**Summary of mean nearest-neighbour distance, electron affinity and band gap for films with (100) faces**

Listed here are 7 films with (100) faces with their mean nearest-neighbour distance, electron affinity and band gap, all calculated at the PBEsol+D3 level using SIESTA 5.4.2.

```
crystal        crystal structure    film  mean nearest-neighbour distance (Å)  electron affinity (eV)  band gap (eV)
Zn2CdO3(100)              Cmc2_1  10.1 Å                                 1.96                     5.2            1.1
Hg5TeSe4(100)              I-4m2   8.8 Å                                 2.63                     4.6            0.8
K2Zn6O7(100)            P4_2/mnm  10.8 Å                                 2.01                     3.9            1.2
HgCdTe2(100)              Pmn2_1   6.9 Å                                 2.77                     3.4            1.8
CaCdF4(100)                 Pmmn   7.8 Å                                 2.27                     3.0            3.9
MgF2(100)                 rutile   7.0 Å                                 1.96                     2.9            6.3
BaIF(100)                 P4/nmm   9.2 Å                                 2.87                     0.7            4.2
```

At the top end, MgF2(100) reaches a band gap of 6.3 eV, and at the bottom end Hg5TeSe4(100) has 0.8 eV. The electron affinity generally runs against the band gap: where one is larger, the other is usually smaller. The tendency does not hold for Zn2CdO3(100) against Hg5TeSe4(100): the band gap is larger for Zn2CdO3(100) (1.1 eV against 0.8 eV), whereas its electron affinity is larger (5.2 eV against 4.6 eV). Splitting the table, the 3 crystals that contain fluorine give a mean band gap of 4.8 eV, the remainder 1.2 eV.